## Calculated density of states near the Fermi level and Fermi velocity of crystals that contain silver

The table below lists the density of states near the Fermi level and Fermi velocity of 13 crystals that contain silver, as calculated with PBEsol in GPAW 26.7.0. The geometries were taken from an earlier relaxation with PBE. The mean atomic mass is not a calculated result. It follows directly from the chemical formula.

```
crystal	structure	DOS within 0.2 eV of the Fermi level (states/eV per atom)	mean atomic mass (u)	mean Fermi velocity (×10⁵ m/s)
Ag3Pt	Cu3Au type	0.336	129.67	8.525
GaNiCuAg	F-43m	0.442	74.96	7.770
AgTe	NiAs type	0.623	117.73	6.137
AlAgTe2	R-3m	0.366	97.51	5.246
AgSe	zinc blende	0.928	93.42	4.862
ZrAgS2	R3m	0.416	65.80	4.584
Co2CuAg	P3m1	0.584	72.32	4.555
ScAg	CsCl type	0.867	76.41	4.266
CoAg	R-3m	1.102	83.40	3.303
CoAg2Ru	Heusler	1.158	93.94	2.734
Ti2AlAg	P4/mmm	1.114	57.65	2.722
FeAg3	Cu3Au type	1.630	94.86	2.097
TaAg3	Cu3Au type	1.871	126.14	2.049
```

The density of states near the Fermi level tends to decrease as the Fermi velocity increases. Crystals whose Fermi velocity is higher mostly show a lower density of states near the Fermi level. This does not hold for AgTe and ZrAgS2. The Fermi velocity is 6.137 ×10⁵ m/s for AgTe and 4.584 ×10⁵ m/s for ZrAgS2, whereas the density of states near the Fermi level is 0.623 states/eV per atom for AgTe and 0.416 states/eV per atom for ZrAgS2, so that the density of states near the Fermi level of AgTe is higher. The highest Fermi velocity in the table belongs to Ag3Pt (8.525 ×10⁵ m/s). The lowest belongs to TaAg3 (2.049 ×10⁵ m/s).